Computed mean nearest-neighbour distance and work function of films that contain germanium

For 10 films that contain germanium, I calculated the mean nearest-neighbour distance and work function with PBE, using GPAW. The values are collected below.

| crystal | crystal structure | film | mean nearest-neighbour distance (Å) | work function (eV) |
|---|---|---|---|---|
| Ge4F(0001) | – | 13 Å, H-capped, F at the surface | 2.199 | 7.1 |
| GeSiC2(11-20) | R3m | 4.8 Å | 1.677 | 4.9 |
| PdIrGe(100) | P4/nmm | 9.7 Å | 2.466 | 4.9 |
| PtGe(010) | Pnma | 5.6 Å | 2.491 | 4.7 |
| Ni2PdGe3(010) | – | 10 Å, Pd at the surface | 2.406 | 4.6 |
| WSiGe(110) | I4mm | 9.3 Å | 2.561 | 4.4 |
| TaGe2(0001) | P6_222 | 9.1 Å | 2.618 | 4.4 |
| GeSn(10-10) | NiAs type | 14.2 Å | 2.882 | 4.3 |
| AlGeAsSe(110) | P4/mmm | 13.7 Å | 2.638 | 4.2 |
| YAuGe(11-20) | P6_3mc | 4.5 Å | 2.781 | 4.1 |

Of the crystals listed, GeSn(10-10) has the largest mean nearest-neighbour distance, at 2.882 Å, while GeSiC2(11-20) has the smallest, at 1.677 Å. On the whole, the work function runs against the mean nearest-neighbour distance: where the mean nearest-neighbour distance is larger, the work function is usually smaller. One departure from the trend: Ge4F(0001) has a larger mean nearest-neighbour distance than GeSiC2(11-20) (2.199 Å versus 1.677 Å), while its work function is larger (7.1 eV versus 4.9 eV).